The table lists the band gaps of 10 crystals that contain gallium, as calculated with LDA in GPAW 26.7.0. Relaxation of the crystal structures was carried out earlier with PBE. The mean atomic mass is included for reference and follows from the formula rather than from the calculations.

| crystal | band gap (eV) | mean atomic mass (u) |
|---|---|---|
| GaI3O9 (P6_3) | 3.004 | 45.72 |
| LuGaO3 (C2/m) | 2.816 | 58.54 |
| ScGaO3 (P6_3/mmc) | 2.531 | 32.54 |
| Al2GaP3 (I-4m2) | 1.506 | 36.10 |
| GaInO3 (Pnma) | 1.398 | 46.51 |
| Al3GaSbAs2P (Amm2) | 0.561 | 56.66 |
| AlGaBiAs (R3m) | 0.000 | 95.15 |
| AlGa2InSb4 (Cm) | 0.000 | 96.04 |
| Mn6GaSn (P-6m2) | 0.000 | 64.76 |
| ZrGa8 (I4/mmm) | 0.000 | 72.11 |

A tendency is seen for the band gap to fall as the mean atomic mass rises: a higher mean atomic mass mostly goes with a smaller band gap. An exception is found in GaI3O9 and ScGaO3: the mean atomic mass of GaI3O9 is higher (45.72 u against 32.54 u), yet its band gap is larger (3.004 eV against 2.531 eV).

The 4 crystals that contain oxygen have a mean band gap of 2.437 eV. For the others, the mean is 0.345 eV. The mean atomic mass is nearly the same for GaI3O9 (45.72 u) and GaInO3 (46.51 u), but the band gap differs clearly: 3.004 eV against 1.398 eV.